Below are calculated electron affinity, minimum direct gap and ionisation energy for 16 films that contain carbon. The method throughout is PBEsol, and the code is CP2K.

| crystal | crystal structure | film | electron affinity (eV) | minimum direct gap (eV) | ionisation energy (eV) |
|---|---|---|---|---|---|
| VAlC2(10-10) | P6_3mc | 5.7 Å | 4.9 | 0.506 | 5.24 |
| BC2N(110) | P222_1 | 7.7 Å | 4.7 | 0.628 | 5.29 |
| Si5C(100) | Imm2 | 3.5 Å | 4.5 | 1.383 | 5.33 |
| Si2GeC(11-20) | R3m | 3.4 Å | 4.2 | 0.811 | 4.72 |
| Al2TeC(11-20) | R3m | 9.1 Å | 4.0 | 0.533 | 4.37 |
| Si3PbC4(11-20) | P3m1 | 8.1 Å | 4.0 | 0.328 | 4.19 |
| Ge5C(100) | I-4m2 | 5.6 Å, H-capped | 3.8 | 0.201 | 3.97 |
| SrC2(110) | I4/mmm | 14.6 Å | 3.2 | 1.752 | 4.63 |
| SiC(110) | zinc blende | 7.7 Å, H-capped | 3.0 | 2.147 | 4.99 |
| HfSiC2(11-20) | P6_3mc | 6.7 Å | 2.8 | 1.012 | 3.77 |
| LaCN2Cl(010) | P2_1/m | 8.0 Å | 2.2 | 3.490 | 5.58 |
| Rb3Sr3Se2C3O7F3(11-20) | – | 8 Å, Se at the surface | 2.2 | 2.745 | 4.93 |
| Rb3Sr3C3S2O7F3(11-20) | – | 8 Å, S at the surface | 2.0 | 3.218 | 5.21 |
| RbC2N3(010) | Pbcm | 9.8 Å | 1.7 | 4.417 | 6.16 |
| RbSrCO3F(11-20) | – | 8 Å, O at the surface | 1.7 | 3.635 | 5.33 |
| CsRb3CuIrC4(11-20) | P3m1 | 5.5 Å | 0.5 | 0.576 | 1.11 |

- Crystals with a higher ionisation energy tend to have a larger minimum direct gap as well, though this is a tendency and not a strict rule.
- For VAlC2(10-10) and SrC2(110) the rule breaks down. The ionisation energy is 5.24 eV for VAlC2(10-10) and 4.63 eV for SrC2(110), while the minimum direct gap is 0.506 eV for VAlC2(10-10) and 1.752 eV for SrC2(110), so the minimum direct gap of VAlC2(10-10) is smaller.
- The minimum direct gap ranges from 0.201 eV for Ge5C(100) up to 4.417 eV for RbC2N3(010).
- The 3 crystals that contain fluorine have a mean minimum direct gap of 3.199 eV. The others average 1.368 eV.